For 10 crystals that contain tungsten, the density of states near the Fermi level and Fermi velocity were calculated with LDA, using FLEUR, and are collected in the table. All structures had previously been relaxed using PBEsol.

| crystal | DOS within 0.2 eV of the Fermi level (states/eV per atom) | mean Fermi velocity (×10⁵ m/s) |
|---|---|---|
| WGe2 (I4/mmm) | 0.291 | 4.7 |
| CuIrWMo (Pmm2) | 0.662 | 4.1 |
| TiWC (P3m1) | 0.375 | 2.2 |
| NbWSiC (Pmm2) | 0.441 | 4.1 |
| WSi2 (P6/mmm) | 0.414 | 7.6 |
| TiCuW2 (R3m) | 1.061 | 2.9 |
| TaW (CsCl type) | 0.657 | 7.4 |
| W2Mo (Fmmm) | 0.507 | 7.8 |
| WMo2 (Fmmm) | 0.578 | 7.4 |
| AlW (Cmmm) | 0.472 | 7.2 |

The highest Fermi velocity in the table is found for W2Mo (7.8 ×10⁵ m/s), the lowest for TiWC (2.2 ×10⁵ m/s). No clear relation between the density of states near the Fermi level and the Fermi velocity is seen in this table. For CuIrWMo and TaW, the values of density of states near the Fermi level lie close together (0.662 states/eV per atom, 0.657 states/eV per atom), whereas those of Fermi velocity do not (4.1 ×10⁵ m/s, 7.4 ×10⁵ m/s).